The following 8 crystals that contain tellurium are shown with elastic constant C11 and maximum zone-centre phonon frequency without LO shift. The calculations used PBEsol and were run in Quantum ESPRESSO 7.5.

```
crystal       structure  C11 (GPa)  max. phonon at Γ, no LO shift (cm⁻¹)
B2TeC             I-42d      342.3                                   874
AuIrTe2            R-3m      119.2                                   226
LiTaTe2        P6_3/mmc      119.1                                   341
YTe             WC type       93.0                                   182
ZnTe           wurtzite       85.8                                   187
ZnTe        zinc blende       72.9                                   186
Cd2HgTe2Se        I-4m2       68.6                                   165
KLaTe2             R-3m       52.9                                   147
```

Crystals with a higher elastic constant C11 mostly have a higher maximum zone-centre phonon frequency without LO shift too. Compare AuIrTe2 and LiTaTe2. The elastic constant C11 is higher for AuIrTe2 (119.2 GPa) than for LiTaTe2 (119.1 GPa). The maximum zone-centre phonon frequency without LO shift is lower for AuIrTe2 (226 cm⁻¹) than for LiTaTe2 (341 cm⁻¹). At 342.3 GPa, the elastic constant C11 of B2TeC is the highest here. The elastic constant C11 of KLaTe2, 52.9 GPa, is the lowest.